Calculated formation energy and density of crystals that contain ruthenium

Calculated formation energy and density are tabulated for 17 crystals that contain ruthenium. Calculations were done with PBEsol in the unnamed plane-wave code.

| crystal | structure | formation energy (eV/atom) | density (g/cm³) |
|---|---|---|---|
| Ba2SrRuSe6 | R-3 | -1.056 | 5.6 |
| Ti2RuC | P6_3/mmc | -0.616 | 7.0 |
| Ti2IrRuSi4 | Pm | -0.598 | 7.5 |
| SrRu2PbO6 | I-42m | -1.441 | 8.2 |
| V2CoRuGe2 | Pmn2_1 | -0.284 | 8.5 |
| TiCuAgRu | P4mm | -0.125 | 9.3 |
| AlGaCo2Cu2Ru2 | P4mm | -0.015 | 9.3 |
| TiRu2 | I4/mcm | 0.122 | 9.5 |
| Ru3OsSb8 | C2/m | -0.197 | 9.6 |
| Ti2Al2RhIrRu2 | I4mm | -0.903 | 9.7 |
| Sc2TaNbRu4 | P4/mmm | -0.557 | 10.3 |
| CuRuMo2 | Cmmm | 0.146 | 10.7 |
| NbCuRhRu | P4mm | -0.200 | 10.7 |
| ZnNiRu2 | P4/mmm | 0.199 | 10.7 |
| Ta2AlRu3 | P4/mmm | -0.524 | 13.0 |
| CuAgIrRu | P4mm | 0.158 | 13.9 |
| RuW | R-3m | 0.153 | 16.2 |

Of all entries, RuW has the highest density (16.2 g/cm³) and Ba2SrRuSe6 the lowest (5.6 g/cm³). A higher formation energy mostly goes with a higher density here. Against this trend, the density of TiRu2 (9.5 g/cm³) is lower than that of Ta2AlRu3 (13.0 g/cm³), even though the formation energy of TiRu2 (0.122 eV/atom) is higher than that of Ta2AlRu3 (-0.524 eV/atom).